## Bulk modulus, maximum zone-centre phonon frequency without LO shift and minimum optical phonon frequency of crystals that contain cadmium

The following table contains calculated bulk modulus, maximum zone-centre phonon frequency without LO shift and minimum optical phonon frequency for 10 crystals that contain cadmium. The calculations used SevenNet-l3i5 as implemented in SevenNet 0.13.0.

```
crystal	structure	bulk modulus (GPa)	max. phonon at Γ, no LO shift (cm⁻¹)	min. optical phonon at Γ (cm⁻¹)
Zn2CdHg3Te6	P3m1	35.93	154	16.09
CdSnSb2	R3m	35.09	174	22.87
Cd2HgSeS2	P3m1	49.79	264	26.34
AlInCd3O6	R3m	126.63	663	30.15
LiDy4Cd2Fe	R-3m	43.19	265	35.35
CdAg2Pb	Pmm2	52.81	119	40.09
CdCoO3	C2/c	116.81	568	45.73
CdPbSb4O12	P-31m	96.51	640	57.97
BeCdSeS	Pmm2	62.68	518	76.15
Mn2CdNi4Si	R-3m	111.67	344	84.08
```

The bulk modulus is highest for AlInCd3O6, at 126.63 GPa, and lowest for CdSnSb2, at 35.09 GPa. Crystals with a higher maximum zone-centre phonon frequency without LO shift generally have a higher bulk modulus as well. CdSnSb2 departs from this tendency: its maximum zone-centre phonon frequency without LO shift is higher than that of CdAg2Pb (174 cm⁻¹ against 119 cm⁻¹), yet its bulk modulus is lower (35.09 GPa against 52.81 GPa). The mean bulk modulus is 113.32 GPa for the 3 crystals that contain oxygen and 55.88 GPa for the rest.